# Crystals of space group Cmcm: density and volume per atom

Below are the density and volume per atom of 8 crystals of space group Cmcm. They were calculated with PET-OMat-S. The program was UPET 0.3.1.

```
crystal    density (g/cm³)  volume per atom (Å³)
Al2SiO5              3.543                 9.493
TiCu2                7.197                13.457
VCo2SiGe             6.822                13.121
TaNbSe5              3.909                40.576
RhRu2               12.191                13.850
Ta2AlC3             10.859                10.830
Ba2ZrTiO6            5.994                14.121
BaGe                 5.109                34.123
```

Knowing the density of a crystal here says little about its volume per atom. The density of a crystal follows from two quantities. These are the mean atomic mass and the volume per atom. Their ratio, in u per Å³, times 1.6605 gives g/cm³. The highest density belongs to RhRu2. The lowest density belongs to Al2SiO5.